**Table: maximum atomic spin moment and density of states near the Fermi level of point defects in crystals that contain chromium**

The table lists maximum atomic spin moment and density of states near the Fermi level for 6 point defects in crystals that contain chromium. All values were calculated with AM05 in SIESTA. The atomic positions and cells were first relaxed with PBEsol.

```
crystal     crystal structure                                                      defect  max. spin moment of an atom (μB)  DOS within 0.4 eV of the Fermi level (states/eV per atom)
Cr3Se4                    P-1           Se-on-Cr antisite (site 2 of 2), cell of 28 atoms                              2.96                                                        0.5
TaCr3Ag2S8               R-3m  Ag-on-S antisite (next to 1 Ag and 3 Cr), cell of 28 atoms                              2.82                                                        0.3
Mg6ZnCrO8              P4/mmm                  Mg vacancy (site 2 of 3), cell of 31 atoms                              2.73                                                        0.1
CrSb2                  I4/mcm                           Li interstitial, cell of 25 atoms                              2.70                                                        0.6
CrAl2FeCo4               R-3m                                                      25% Cd                              2.66                                                        0.8
Cr3Pt                   Pm-3n                         Cr-on-Pt antisite, cell of 32 atoms                              0.00                                                        1.3
```

The maximum atomic spin moment ranges from 0.00 μB for the Cr-on-Pt antisite in Cr3Pt to 2.96 μB for the Se-on-Cr antisite in Cr3Se4. Crystals with a larger maximum atomic spin moment mostly have a lower density of states near the Fermi level. Compare the Se-on-Cr antisite in Cr3Se4 with the Mg vacancy in Mg6ZnCrO8. The Se-on-Cr antisite in Cr3Se4 has the larger maximum atomic spin moment: 2.96 μB against 2.73 μB. Its density of states near the Fermi level is higher, though: 0.5 states/eV per atom against 0.1 states/eV per atom.